### Computed band gap and lattice parameter a of crystals of space group Pmm2 that contain oxygen

Using revTPSS in VASP 6.6.1, we calculated the band gap and lattice parameter a of 7 crystals of space group Pmm2 that contain oxygen, which the table below summarizes.

| crystal | band gap (eV) | a (Å) |
|---|---|---|
| SrTiSeO2 | 1.328 | 3.87 |
| MgCdSnO3 | 0.564 | 3.57 |
| TiGeSeO2 | 0.403 | 3.81 |
| ZnCdSnO3 | 0.399 | 3.54 |
| TiPbSeO2 | 0.000 | 3.77 |
| TiSnSeO2 | 0.000 | 3.74 |
| CdCuSnO3 | 0.000 | 3.95 |

Across these crystals, the band gap does not follow the lattice parameter a in any clear way. Along the series TiGeSeO2 3.81 Å, TiSnSeO2 3.74 Å, TiPbSeO2 3.77 Å, the lattice parameter a changes direction as the element moves down its group.